## Maximum shift of a host atom, maximum atomic spin moment and defect formation energy of point defects in crystals that contain barium

The values in this table are calculated maximum shift of a host atom, maximum atomic spin moment and defect formation energy for 7 point defects in crystals that contain barium, obtained with PBEsol as implemented in the unnamed plane-wave code.

| crystal | crystal structure | defect | max. shift of a host atom (Å) | max. spin moment of an atom (μB) | defect formation energy (eV) |
|---|---|---|---|---|---|
| Ba2FeBiO6 | Fm-3m | O vacancy, cell of 29 atoms | 0.2 | 2.8 | 1.65 |
| BaMnO3 | cubic perovskite | O interstitial, cell of 41 atoms | 0.7 | 2.2 | 2.14 |
| Ba3SrMo4O16 | P1 | Mo vacancy (site 3 of 4), cell of 23 atoms | 2.1 | 0.9 | 11.94 |
| BaCuF4 | Cmc2_1 | F vacancy (site 1 of 4), cell of 23 atoms | 0.4 | 0.6 | 2.68 |
| Ba2LaNbO6 | I4/m | La vacancy, cell of 39 atoms | 0.6 | 0.5 | 11.77 |
| BaTiO3 | P4mm | Ti vacancy, cell of 39 atoms | 0.2 | 0.5 | 14.68 |
| Ba2CaWO6 | I4/m | F interstitial, cell of 31 atoms | 1.2 | 0.4 | -0.60 |

No clear connection between the maximum shift of a host atom and the maximum atomic spin moment appears in these data.

The defects are in the neutral charge state, and their energies are given for exchange of atoms with the pure elements.